Density, mean nearest-neighbour distance and formation energy of crystals that contain titanium, computed values

Listed here are 9 crystals that contain titanium together with their density, mean nearest-neighbour distance and formation energy, which were computed with PBEsol using VASP 6.6.1. Unlike the other columns, the mean atomic mass is derived from the formula rather than calculated.

```
crystal,structure,density (g/cm³),mean atomic mass (u),mean nearest-neighbour distance (Å),formation energy (eV/atom)
TiTa5C6,C2/m,13.11,85.39,2.1928,-0.74
Ti3In,P6_3/mmc,6.16,64.61,2.8909,-0.17
TiZn2Ni,P4/mmm,7.47,59.33,2.5253,-0.22
Rb2Ti2Cu2P3N,Fmm2,3.73,50.07,2.3298,-0.64
Ti2NbAl5Co4,Pm,5.79,46.61,2.5331,-0.33
TiSnO4,R-3m,6.34,38.43,2.1174,-2.21
NaLaTi2O6,Amm2,5.08,35.36,2.0725,-3.17
Ti3P2N2,P2_1/m,3.72,33.37,2.0319,-1.03
Na2TiCrO6,P4/mmm,3.79,24.18,1.9949,-2.10
```

In general, a larger mean nearest-neighbour distance goes along with a higher formation energy in this set. TiSnO4 and Ti3P2N2 go against this: TiSnO4 has the larger mean nearest-neighbour distance of the two (2.1174 Å against 2.0319 Å), yet its formation energy is lower (-2.21 eV/atom against -1.03 eV/atom).